**Results for films with (100) faces: mean nearest-neighbour distance and surface energy**

We computed mean nearest-neighbour distance and surface energy with PET-OMat-S in UPET for 15 films with (100) faces, and the table gives the results.

| crystal | crystal structure | film | mean nearest-neighbour distance (Å) | surface energy (J/m²) |
|---|---|---|---|---|
| Cr2Al(100) | I4/mmm | 7.3 Å | 2.442 | 2.63 |
| FeNi2(100) | I4/mmm | 6.3 Å | 2.413 | 2.45 |
| VMnP(100) | P4/nmm | 8.7 Å | 2.356 | 2.10 |
| TaAl3(100) | I4/mmm | 9.7 Å | 2.724 | 1.95 |
| Ni2Si(100) | Pnma | 9.8 Å | 2.311 | 1.82 |
| TiAl3(100) | I4/mmm | 3.9 Å | 2.674 | 1.61 |
| CoPd(100) | C2/m | 8.7 Å | 2.482 | 1.51 |
| Pt2Si(100) | I4/mmm | 4.0 Å | 2.434 | 1.47 |
| SiC(100) | C2/m | 10.0 Å | 1.730 | 1.34 |
| YC2(100) | I4/mmm | 3.6 Å | 1.683 | 1.06 |
| NbVO4(100) | P-42_1m | 4.7 Å | 1.896 | 0.88 |
| GaAlP2(100) | P-4m2 | 9.7 Å | 2.360 | 0.82 |
| ZrHfO4(100) | I-4m2 | 4.0 Å | 2.008 | 0.82 |
| Cu2As(100) | P4/nmm | 9.4 Å | 2.441 | 0.81 |
| CaAg(100) | Cmcm | 4.1 Å | 2.954 | 0.59 |

In this table, the mean nearest-neighbour distance and the surface energy show no clear relation to each other. With mean nearest-neighbour distances of 2.442 Å and 2.482 Å, Cr2Al(100) and CoPd(100) are almost alike in this respect, yet their surface energies differ clearly (2.63 J/m² and 1.51 J/m²). At one end of the mean nearest-neighbour distance range we find CaAg(100) with 2.954 Å, and at the other end YC2(100) with 1.683 Å.